## Effective electron mass, minimum direct gap and effective hole mass of crystals of four elements

Calculated values of effective electron mass, minimum direct gap and effective hole mass are reported here for 11 crystals of four elements. They were obtained with SIESTA at the AM05 level. The structures employed here were taken from earlier relaxations performed with PBE.

```json
[
  {"crystal": "MgZnCd2O4", "structure": "P3m1", "electron mass (mₑ)": 0.112, "minimum direct gap (eV)": 0.40, "hole mass (mₑ)": 0.3},
  {"crystal": "BeCd2HgTe4", "structure": "Pm", "electron mass (mₑ)": 0.070, "minimum direct gap (eV)": 0.67, "hole mass (mₑ)": 0.2},
  {"crystal": "AlGa2In2N5", "structure": "C222_1", "electron mass (mₑ)": 0.109, "minimum direct gap (eV)": 0.76, "hole mass (mₑ)": 0.3},
  {"crystal": "GaHgTeSe", "structure": "C2", "electron mass (mₑ)": 0.535, "minimum direct gap (eV)": 1.25, "hole mass (mₑ)": 0.6},
  {"crystal": "MgCdSn2O6", "structure": "R3", "electron mass (mₑ)": 0.208, "minimum direct gap (eV)": 1.59, "hole mass (mₑ)": 2.3},
  {"crystal": "Mg2ZnCdO4", "structure": "P4mm", "electron mass (mₑ)": 0.230, "minimum direct gap (eV)": 1.69, "hole mass (mₑ)": 0.7},
  {"crystal": "NbInSn2O6", "structure": "Amm2", "electron mass (mₑ)": 0.767, "minimum direct gap (eV)": 2.13, "hole mass (mₑ)": 0.6},
  {"crystal": "ZrSnPb2O6", "structure": "P4/mmm", "electron mass (mₑ)": 0.313, "minimum direct gap (eV)": 2.23, "hole mass (mₑ)": 1.7},
  {"crystal": "NbInGe2O6", "structure": "Amm2", "electron mass (mₑ)": 0.810, "minimum direct gap (eV)": 2.65, "hole mass (mₑ)": 1.0},
  {"crystal": "Ba2NbInO6", "structure": "Amm2", "electron mass (mₑ)": 2.368, "minimum direct gap (eV)": 2.74, "hole mass (mₑ)": 0.7},
  {"crystal": "NaLiTa2O6", "structure": "R3", "electron mass (mₑ)": 0.865, "minimum direct gap (eV)": 3.21, "hole mass (mₑ)": 2.6}
]
```

There is a broad tendency for the effective electron mass to increase with the minimum direct gap: entries with a larger minimum direct gap mostly show a larger effective electron mass. Mg2ZnCdO4 and GaHgTeSe depart from this trend: Mg2ZnCdO4 has the larger minimum direct gap (1.69 eV against 1.25 eV), yet its effective electron mass is smaller (0.230 mₑ against 0.535 mₑ). The 8 crystals that contain oxygen have a mean minimum direct gap of 2.08 eV, compared with 0.89 eV for the remainder.